## The band gap on the k-point mesh and maximum atomic spin moment of crystals that contain germanium

None of the numbers in this table were measured. They are the band gap on the k-point mesh and maximum atomic spin moment of 14 crystals that contain germanium, computed with r2SCAN in VASP. The atomic positions and cell shapes come from an earlier relaxation with PBE+U, a different method from the one used for the values themselves. A gap below 0.1 eV counts as zero. One column is different in kind: the mean atomic mass is simply worked out from the formula of each crystal.

| crystal | gap on the k-point mesh (eV) | max. spin moment of an atom (μB) | mean atomic mass (u) |
|---|---|---|---|
| BaNiGeO4 (P2_12_12_1) | 1.9 | 1.64 | 47.5 |
| La3Fe5GeO14 (P3) | 1.6 | 4.03 | 43.2 |
| BaMnGe2O7 (Cmcm) | 1.0 | 2.52 | 40.9 |
| Y3Fe5GeO14 (P3) | 1.4 | 4.04 | 36.6 |
| SrCrGeO5 (C2/c) | 0.2 | 2.21 | 36.5 |
| ZnCrGeO4 (Pnma) | 0.0 | 3.71 | 36.3 |
| FeNiGe2O6 (C2/c) | 0.0 | 3.65 | 35.6 |
| K2Ni2Ge2O7 (P-31m) | 2.5 | 1.70 | 34.8 |
| VMnGeO4 (I2_12_12_1) | 0.0 | 4.52 | 34.6 |
| KFeGeO4 (P31c) | 2.7 | 4.04 | 33.1 |
| K2VGe3O9 (P6_3/m) | 0.6 | 0.98 | 32.7 |
| ScMnGe2O7 (Cmme) | 2.1 | 3.72 | 32.5 |
| NaCoGe2O6 (C222) | 0.8 | 2.99 | 32.3 |
| Mn3Al2Ge4O14 (P321) | 1.9 | 4.61 | 31.9 |

Compare K2Ni2Ge2O7 and VMnGeO4. Their mean atomic mass hardly differs, at 34.8 u and 34.6 u, while their band gap on the k-point mesh is clearly apart, at 2.5 eV and 0.0 eV. The band gap on the k-point mesh does not appear to follow the mean atomic mass in any clear way for this set of crystals. On average, the band gap on the k-point mesh is 1.9 eV for the 3 crystals that contain potassium and 1.0 eV for the remaining ones.